Calculations with r2SCAN+rVV10 in the unnamed code were performed for 8 crystals that contain nickel, and the resulting formation energy and mean nearest-neighbour distance are collected in the table below.

| crystal | structure | formation energy (eV/atom) | mean nearest-neighbour distance (Å) |
|---|---|---|---|
| NiCu2Pd3Sn2 | Pmmm | −0.2691 | 2.69 |
| BaNiS3 | P6_3/mmc | −1.2136 | 2.48 |
| Al3NiCu2 | P4/mmm | −0.3719 | 2.51 |
| TiNi4SiO8 | F-43m | −2.0683 | 1.82 |
| V7Ni | I4/mmm | −0.0654 | 2.52 |
| AlNi | R-3m | −0.3951 | 2.48 |
| AlNiCu2 | P4/mmm | −0.2834 | 2.50 |
| BaSrNi2S6 | P-6m2 | −1.1561 | 2.47 |

V7Ni is found to have the highest formation energy in the table (−0.0654 eV/atom), while TiNi4SiO8 has the lowest (−2.0683 eV/atom). For most entries, a higher formation energy is accompanied by a larger mean nearest-neighbour distance.

This does not hold for V7Ni and NiCu2Pd3Sn2. The formation energy of V7Ni is higher (−0.0654 eV/atom against −0.2691 eV/atom), but its mean nearest-neighbour distance is smaller (2.52 Å against 2.69 Å). Taken together, the 3 crystals that contain copper give a mean formation energy of −0.3081 eV/atom, the remaining ones a mean of −0.9797 eV/atom.